# Crystals that contain mercury and their band gap and volume per atom

The table below lists the band gap and volume per atom of 8 crystals that contain mercury, calculated with PBE+D3(BJ) in VASP. The mean atomic mass is not a calculated result. It follows directly from the formula.

```
crystal             band gap (eV)  mean atomic mass (u)  volume per atom (Å³)
HgH4C4N2Cl2 (P-1)            2.32                    27                  13.3
HgH4C4N2Cl2 (C2/m)           2.31                    27                  13.4
HgC2S2N2 (C2/m)              2.20                    45                  19.7
HgTe (P3_121)                0.42                   164                  30.3
HgTe (P3_221)                0.42                   164                  30.3
HgTe (P4/nmm)                0.00                   164                  28.7
HgTe (zinc blende)           0.00                   164                  35.2
HgTe (rock salt)             0.00                   164                  27.6
```

Compare the mean atomic mass and band gap columns: a higher mean atomic mass tends to go with a smaller band gap. Mean band gap: 0.17 eV for the 5 crystals that contain tellurium, 2.28 eV for all others.

Not all of these crystals may be possible to make, and calculations of this kind cannot decide that. Some exist only on paper.